# Densities of states near the Fermi level of crystals of space group R-3m that contain iridium

We ran WC calculations in FLEUR on 6 crystals of space group R-3m that contain iridium, and what you see in the table are the resulting densities of states near the Fermi level. One thing to keep in mind: the structures were relaxed beforehand with a different method, PBEsol. The mean atomic mass is set by the formula alone, and the calculations don't enter into it.

| crystal | DOS within 0.2 eV of the Fermi level (states/eV per atom) | mean atomic mass (u) |
|---|---|---|
| CuIr | 1.16 | 127.9 |
| AlNi2PtIr4 | 1.31 | 138.5 |
| IrRu | 0.89 | 146.6 |
| Cu5Ir | 0.63 | 85.0 |
| CoIrSi4 | 0.34 | 60.6 |
| Al3Ir | 0.40 | 68.3 |

Among these crystals, AlNi2PtIr4 has the highest density of states near the Fermi level, 1.31 states/eV per atom, while CoIrSi4 has the lowest, 0.34 states/eV per atom. Now compare mean atomic mass with density of states near the Fermi level: crystals with a higher mean atomic mass mostly have a higher density of states near the Fermi level too. If you compare IrRu with CuIr, it goes against the trend. IrRu has the higher mean atomic mass (146.6 u against 127.9 u), and still its density of states near the Fermi level (0.89 states/eV per atom) is lower than that of CuIr (1.16 states/eV per atom).